Effective hole mass, minimum direct gap and energy above the bulk of sheets that contain selenium

For 9 sheets that contain selenium, the effective hole mass, minimum direct gap and energy above the bulk were calculated with r2SCAN+D3(BJ) using the unnamed plane-wave code, and the results are collected in the table.

```
crystal             form  hole mass (mₑ)  minimum direct gap (eV)  energy above the bulk (J/m²)
Sb4Se3S3        3 layers           1.192                      0.5                         0.262
Ga2TeSe         4 layers           2.314                      0.7                         0.275
Sn3Se5S         4 layers           0.412                      1.0                         0.311
GaInTeSe        3 layers           2.022                      1.0                         0.283
Sn4Se5S3        2 layers           0.419                      1.2                         0.314
Hg3AsSe3SI      2 layers           0.506                      1.5                         0.406
ZrHf2Se4S2      2 layers           0.226                      1.6                         0.345
AsSe2           2 layers           0.384                      1.8                         0.330
MgPSe3      single layer           0.555                      2.5                         0.281
```

- On the whole, the energy above the bulk was lower where the effective hole mass was larger, although the tendency was not strict.
- Hg3AsSe3SI did not follow this tendency. Its effective hole mass was larger than that of Sn3Se5S (0.506 mₑ against 0.412 mₑ), yet its energy above the bulk was higher, at 0.406 J/m² against 0.311 J/m².
- In this set, the energy above the bulk was highest for Hg3AsSe3SI, with 0.406 J/m², and lowest for Sb4Se3S3, with 0.262 J/m².